Calculated gap between filled and empty levels and change in volume per atom of point defects in crystals that contain caesium

For 14 point defects in crystals that contain caesium, we report the gap between filled and empty levels and change in volume per atom as obtained from calculations with PBE, run in VASP.

\begin{tabular}{lrrrr}
\hline
crystal & crystal structure & defect & gap between filled and empty levels (eV) & change in volume (\%) \\
\hline
Cs2AgBiCl6 & Fm-3m & Ti-doped, cell of 40 atoms & 0.00 & -2.65 \\
Cs2SnI3Br3 & Fmm2 & 16.7\% S & 0.44 & -2.05 \\
CsLiSO4 & P6\_3 & Rb-doped, cell of 28 atoms & 5.38 & -1.68 \\
Cs2SnI6 & Fm-3m & Ti-doped, cell of 36 atoms & 0.43 & -1.36 \\
CsMgCl3 & P6\_3/mmc & Rb-doped, cell of 30 atoms & 5.07 & -1.09 \\
CsLiTeO4 & I-4 & Mo-doped, cell of 28 atoms & 2.96 & -0.18 \\
CsKF2 & P4/mmm & Sr-doped, cell of 32 atoms & 0.00 & -0.14 \\
CsYCdSe3 & Cmcm & 25\% Al & 0.00 & -0.01 \\
CsCaCl3 & Cmmm & 25\% Y, −1.5\% biaxial strain in the (110) plane & 0.00 & 0.16 \\
CsMnI3 & P6\_3/mmc & Sr-doped, cell of 30 atoms & 0.00 & 0.21 \\
CsRbCl2O6 & R3m & I-doped, cell of 30 atoms & 4.43 & 0.61 \\
CsCdF3 & R-3m & 25\% Au, +3\% biaxial strain in the (111) plane & 0.62 & 1.42 \\
Cs4SnS4 & P-43m & Cl-doped, cell of 36 atoms & 0.51 & 4.21 \\
CsAlO2 & Fd-3m & Hg-doped, cell of 32 atoms & 0.04 & 4.42 \\
\hline
\end{tabular}

The changes in volume per atom do not follow the gaps between filled and empty levels in any clear way across this set. Averaged over the 4 crystals that contain oxygen, the gap between filled and empty levels is 3.20 eV. For the remaining crystals the mean is 0.71 eV.